### Calculated change in volume per atom and distance to the site's neighbours: point defects in crystals that contain magnesium

The table lists change in volume per atom and distance to the site's neighbours for 13 point defects in crystals that contain magnesium. All values were calculated with PET-OMAD-S in UPET 0.3.1.

| crystal | crystal structure | defect | change in volume (%) | mean distance to neighbours (Å) |
|---|---|---|---|---|
| MgHgTeSe | Pmm2 | 25% P | -4.49 | 2.4723 |
| Mg5Ge | R32 | Zn-doped, cell of 24 atoms | -1.69 | 3.0388 |
| Mg2Pt | antifluorite | Zn-doped, cell of 24 atoms | -1.11 | 2.6241 |
| Mg5Pb | P-62m | Zn-doped, cell of 36 atoms | -1.05 | 3.1525 |
| Mg10InAs | Amm2 | 10% Cd | -0.92 | 3.1009 |
| Mg2AsI | P3m1 | 11.1% Te, −0.75% biaxial strain in the (0001) plane | -0.64 | 2.7689 |
| MgAuSb | I-4m2 | 12.5% Sn, −2% biaxial strain in the (001) plane | -0.51 | 2.7404 |
| MgGeAs2 | I-42d | Ag-doped, cell of 40 atoms | -0.39 | 2.5485 |
| Mg4GaBi | R-3m | 14.3% Pb | -0.35 | 2.9564 |
| Mg | fcc | Li-doped, cell of 27 atoms | -0.32 | 3.1559 |
| MgCd | Pmma | Hg-doped, cell of 32 atoms | -0.07 | 3.0815 |
| MgZnSe2 | R-3m | In-doped, cell of 28 atoms | 2.12 | 2.7462 |
| MgScGe2 | Amm2 | 25% Na | 2.55 | 2.9359 |

The change in volume per atom does not follow the distance to the site's neighbours in any clear way here. Compare Mg4GaBi with 14.3% Pb and MgScGe2 with 25% Na. Their distance to the site's neighbours is almost equal: 2.9564 Å and 2.9359 Å. Their change in volume per atom is not: -0.35 % and 2.55 %. The distance to the site's neighbours ranges from 2.4723 Å for MgHgTeSe with 25% P to 3.1559 Å for Li-doped Mg.